The table below lists the change in volume per atom and distance to the site's neighbours of 18 point defects in crystals that contain lead, as they were calculated with rev-vdW-DF2 in Quantum ESPRESSO 7.5.

```json
[
  {"crystal": "Pb4Se3S", "crystal structure": "Pmm2", "defect": "16.7% I", "change in volume (%)": 3.9, "mean distance to neighbours (Å)": 3.23},
  {"crystal": "PbSnS3", "crystal structure": "R3m", "defect": "14.3% In, +0.8% biaxial strain in the (0001) plane", "change in volume (%)": 3.1, "mean distance to neighbours (Å)": 2.41},
  {"crystal": "ZnPbS2", "crystal structure": "R3m", "defect": "Br-doped, cell of 28 atoms", "change in volume (%)": 2.1, "mean distance to neighbours (Å)": 2.72},
  {"crystal": "PbSe", "crystal structure": "Cmcm", "defect": "Bi-doped, cell of 24 atoms", "change in volume (%)": 1.7, "mean distance to neighbours (Å)": 3.22},
  {"crystal": "CdPbSeS", "crystal structure": "P3m1", "defect": "Tl-doped, cell of 36 atoms", "change in volume (%)": 0.8, "mean distance to neighbours (Å)": 2.97},
  {"crystal": "TiPbSe3", "crystal structure": "R3m", "defect": "25% Nb", "change in volume (%)": 0.3, "mean distance to neighbours (Å)": 2.63},
  {"crystal": "PbS", "crystal structure": "P6_3mc", "defect": "Cl-doped, cell of 36 atoms", "change in volume (%)": -0.2, "mean distance to neighbours (Å)": 3.14},
  {"crystal": "Pb2SeS", "crystal structure": "P4mm", "defect": "Sb-doped, cell of 32 atoms", "change in volume (%)": -0.4, "mean distance to neighbours (Å)": 2.95},
  {"crystal": "GePbPBr", "crystal structure": "Pmn2_1", "defect": "12.5% Al", "change in volume (%)": -0.5, "mean distance to neighbours (Å)": 2.40},
  {"crystal": "SiPbSe3", "crystal structure": "R3m", "defect": "25% Ga", "change in volume (%)": -0.7, "mean distance to neighbours (Å)": 2.32},
  {"crystal": "MgPb2O3", "crystal structure": "P4mm", "defect": "16.7% As", "change in volume (%)": -1.0, "mean distance to neighbours (Å)": 2.89},
  {"crystal": "TiPbSe2S2", "crystal structure": "P3m1", "defect": "V-doped, cell of 24 atoms", "change in volume (%)": -1.9, "mean distance to neighbours (Å)": 2.43},
  {"crystal": "PbO", "crystal structure": "P4/nmm", "defect": "Ge-doped, cell of 32 atoms", "change in volume (%)": -1.9, "mean distance to neighbours (Å)": 2.08},
  {"crystal": "Sn5PbO6", "crystal structure": "P4mm", "defect": "20% Bi", "change in volume (%)": -2.4, "mean distance to neighbours (Å)": 2.28},
  {"crystal": "SnPb3O4", "crystal structure": "P4mm", "defect": "Sb-doped, cell of 32 atoms", "change in volume (%)": -2.5, "mean distance to neighbours (Å)": 2.13},
  {"crystal": "Sn2PbO3", "crystal structure": "P4/nmm", "defect": "Bi-doped, cell of 24 atoms", "change in volume (%)": -3.0, "mean distance to neighbours (Å)": 2.29},
  {"crystal": "MgPb3O4", "crystal structure": "P4mm", "defect": "Sb-doped, cell of 32 atoms", "change in volume (%)": -3.1, "mean distance to neighbours (Å)": 2.10},
  {"crystal": "ZnPb2O3", "crystal structure": "P4mm", "defect": "25% Tl", "change in volume (%)": -6.0, "mean distance to neighbours (Å)": 2.45}
]
```

Among the crystals of the table, Pb4Se3S with 16.7% I had the largest distance to the site's neighbours, at 3.23 Å, and Ge-doped PbO the smallest, at 2.08 Å. Crystals with a larger change in volume per atom tended to have a larger distance to the site's neighbours as well. This did not hold for PbSnS3 with 14.3% In and Sb-doped Pb2SeS. The change in volume per atom of PbSnS3 with 14.3% In was larger (3.1 % against −0.4 %), while its distance to the site's neighbours was smaller (2.41 Å against 2.95 Å). For the 7 crystals that contain oxygen, the mean distance to the site's neighbours was 2.32 Å. For the rest of the table it was 2.77 Å.